**Crystals that contain copper and their densities of states near the Fermi level**

The table lists the densities of states near the Fermi level of 13 crystals that contain copper, calculated with BLYP in VASP. The geometries come from an earlier relaxation with r2SCAN. The calculations do not provide the mean atomic mass. It is obtained from the formula of each crystal. Whether all of these crystals can be made is not settled by such calculations. Some of them exist only on paper.

| crystal | DOS within 0.2 eV of the Fermi level (states/eV per atom) | mean atomic mass (u) |
|---|---|---|
| Al6CuRu2 (C2/m) | 0.203 | 47.51 |
| Cu3SbSe4 (I-42m) | 0.309 | 78.54 |
| Al3NiCuPt (Amm2) | 0.312 | 66.38 |
| Al5CuIr (Cm) | 0.316 | 55.81 |
| CuAgSn (I4/mmm) | 0.318 | 96.71 |
| Al5CuPt (Cm) | 0.327 | 56.22 |
| Al5NiCu (Cm) | 0.335 | 36.74 |
| Al3NiCuRh (Amm2) | 0.352 | 51.02 |
| LaGa3Cu (I4mm) | 0.353 | 82.33 |
| Al5CoCu (Cm) | 0.357 | 36.77 |
| NiCu4AgSn2 (Pm) | 0.374 | 82.27 |
| Al3CoNiCu (Amm2) | 0.466 | 43.69 |
| Al3NiCuRu (Amm2) | 0.522 | 50.71 |

Of all crystals listed, Al3NiCuRu has the highest density of states near the Fermi level (0.522 states/eV per atom), while Al6CuRu2 has the lowest density of states near the Fermi level (0.203 states/eV per atom). For these crystals, knowing the mean atomic mass says little about the density of states near the Fermi level.